**Minimum direct gaps of crystals that contain molybdenum**

We consider 6 crystals that contain molybdenum. Their minimum direct gaps were calculated with GPAW 26.7.0 at the HSE06@PBE level and are listed below. All structures were first relaxed with rev-vdW-DF2, and the calculations were then performed on them. The mean atomic mass follows from the formula and is therefore not a calculated result.

| crystal | structure | mean atomic mass (u) | minimum direct gap (eV) |
|---|---|---|---|
| WMo3O12 | Pm | 41 | 3.9 |
| WMo3Se8 | P-6m2 | 92 | 1.9 |
| MoSeS | P-6m2 | 69 | 1.4 |
| Mo4Te6SeS | Pm | 105 | 1.3 |
| Mo4Te7Se | Pm | 113 | 1.2 |
| WMo3Te7Se | P3m1 | 120 | 1.1 |

Of the crystals listed, WMo3O12 has the largest minimum direct gap, 3.9 eV, and WMo3Te7Se the smallest, 1.1 eV. As the minimum direct gap increases, the mean atomic mass mostly decreases. WMo3Se8 and MoSeS form an exception: with minimum direct gap values of 1.9 eV and 1.4 eV, the mean atomic mass of WMo3Se8 (92 u) is higher than that of MoSeS (69 u). Separating the 3 crystals that contain tellurium from the others gives mean minimum direct gaps of 1.2 eV and 2.4 eV, respectively.